For 6 films that contain indium, the table gives band gap, surface energy and ionisation energy. The values come from PBE+D3(BJ) calculations run in SIESTA.

\begin{tabular}{lrrrrr}
\hline
crystal & crystal structure & film & band gap (eV) & surface energy (J/m²) & ionisation energy (eV) \\
\hline
GaInO3(0001) & R-3 & 9.4 Å & 1.73 & 1.355 & 6.5 \\
In2AsP(11-20) & R3m & 4.3 Å & 1.70 & 0.626 & 5.1 \\
InP(110) & zinc blende & 8.3 Å & 1.38 & 0.819 & 5.1 \\
In2CuPS2(100) & I-4m2 & 4.0 Å & 0.94 & 0.636 & 4.9 \\
AlInBiSb(11-20) & R3m & 9.2 Å & 0.67 & 0.563 & 4.3 \\
GaInSb2(11-20) & P3m1 & 6.7 Å & 0.61 & 0.542 & 4.8 \\
\hline
\end{tabular}

On the whole, ionisation energy follows band gap: where the band gap is larger, the ionisation energy tends to be higher. The trend does not hold for AlInBiSb(11-20) and GaInSb2(11-20). Although the band gap of AlInBiSb(11-20) is larger (0.67 eV versus 0.61 eV), its ionisation energy is lower (4.3 eV versus 4.8 eV). GaInO3(0001) and In2AsP(11-20) match closely in band gap (1.73 eV, 1.70 eV) and still differ clearly in ionisation energy (6.5 eV, 5.1 eV). At the top of the range in band gap stands GaInO3(0001) with 1.73 eV. At the bottom stands GaInSb2(11-20) with 0.61 eV.